# Point defects in crystals that contain tungsten: change in volume per atom, density of states near the Fermi level and distance to the site's neighbours

For 6 point defects in crystals that contain tungsten, change in volume per atom, density of states near the Fermi level and distance to the site's neighbours were computed at the r2SCAN level with VASP 6.6.1, as listed below.

\begin{tabular}{lrrrrr}
\hline
crystal & crystal structure & defect & change in volume (\%) & DOS within 0.4 eV of the Fermi level (states/eV per atom) & mean distance to neighbours (Å) \\
\hline
Ta2W & P4/mmm & Hf-doped, cell of 24 atoms & 0.801 & 0.90 & 2.9137 \\
TaW & Cmmm & 12.5\% Mo & -0.156 & 0.69 & 2.7924 \\
Rh3W & P6\_3/mmc & Ta-doped, cell of 24 atoms & 0.419 & 0.66 & 2.7316 \\
WMoSi3Ge & Cm & 16.7\% Ga & -0.024 & 0.18 & 2.6579 \\
W4Mo3N7 & P-6m2 & 11.1\% Nb & 0.303 & 0.52 & 2.2165 \\
WB2 & P6\_3/mmc & 12.5\% N & 2.633 & 0.30 & 1.7110 \\
\hline
\end{tabular}

The density of states near the Fermi level is highest for Hf-doped Ta2W at 0.90 states/eV per atom and lowest for WMoSi3Ge with 16.7% Ga at 0.18 states/eV per atom. Crystals with a higher density of states near the Fermi level mostly have a larger distance to the site's neighbours as well. W4Mo3N7 with 11.1% Nb and WMoSi3Ge with 16.7% Ga go against this: W4Mo3N7 with 11.1% Nb has the higher density of states near the Fermi level (0.52 states/eV per atom against 0.18 states/eV per atom), yet its distance to the site's neighbours is smaller, 2.2165 Å against 2.6579 Å.